Calculated mean nearest-neighbour distance and density of states near the Fermi level for sheets that contain selenium

For 11 sheets that contain selenium we calculated the mean nearest-neighbour distance and density of states near the Fermi level with vdW-DF-C09 in SIESTA 5.4.2, and the table collects those values.

\begin{tabular}{lrrr}
\hline
crystal & form & mean nearest-neighbour distance (Å) & DOS within 0.2 eV of the Fermi level (states/eV per atom) \\
\hline
ReSeS & single layer & 2.4371 & 0.44 \\
TaSeS & 2 layers & 2.5145 & 0.80 \\
VWSe4 & single layer & 2.5193 & 0.49 \\
TiWSe4 & single layer & 2.5545 & 0.52 \\
HfWSe4 & single layer & 2.5959 & 0.51 \\
ZrWSe4 & single layer & 2.5997 & 0.50 \\
Mo3SnSe8 & single layer & 2.6006 & 0.34 \\
TaSnSe4 & single layer & 2.6277 & 0.44 \\
GaSbTeSe2 & single layer & 2.7213 & 0.31 \\
ZrTeSe & single layer & 2.7536 & 0.24 \\
SrSbSe2Br & single layer & 2.8981 & 0.38 \\
\hline
\end{tabular}

Now compare density of states near the Fermi level with mean nearest-neighbour distance: crystals with a higher density of states near the Fermi level mostly have a smaller mean nearest-neighbour distance. Against the trend, HfWSe4 has a higher density of states near the Fermi level than ReSeS, 0.51 states/eV per atom against 0.44 states/eV per atom, and a mean nearest-neighbour distance that is larger, 2.5959 Å against 2.4371 Å. The density of states near the Fermi level spans from 0.24 states/eV per atom for ZrTeSe up to 0.80 states/eV per atom for TaSeS.